### Values of electron affinity, band gap and ionisation energy for a set of films with (001) faces that contain fluorine

Each row of the table is one of 6 films with (001) faces that contain fluorine. The electron affinity, band gap and ionisation energy are given for each. The calculations used r2SCAN and were run in VASP 6.6.1. A note on structures. These were relaxed with PBEsol before the calculations here.

| crystal | crystal structure | film | electron affinity (eV) | band gap (eV) | ionisation energy (eV) |
|---|---|---|---|---|---|
| KF(001) | rock salt | 5.3 Å | 0.38 | 5.9 | 6.31 |
| MgF2(001) | rutile | 13.7 Å | 1.31 | 7.0 | 8.27 |
| SnF2(001) | P4_12_12 | 8.2 Å | 2.12 | 3.9 | 6.06 |
| KSbF6(001) | Fm-3m | 9.0 Å | 3.99 | 6.3 | 10.27 |
| AgF(001) | rock salt | 9.8 Å | 6.03 | 0.4 | 6.40 |
| SiGe2F(001) | – | 10 Å, H-capped, F at the surface | 6.29 | 0.9 | 7.24 |

Start with the extremes. SiGe2F(001) has the largest electron affinity in the table, at 6.29 eV. KF(001) has the smallest, at 0.38 eV. Now compare band gap and electron affinity. Crystals with a larger band gap mostly have a smaller electron affinity. This is a tendency, not a strict rule. The trend does not hold for every pair. Compare MgF2(001) with KF(001). The band gap of MgF2(001) is 7.0 eV, that of KF(001) is 5.9 eV. But the electron affinity of MgF2(001) is larger, at 1.31 eV against 0.38 eV.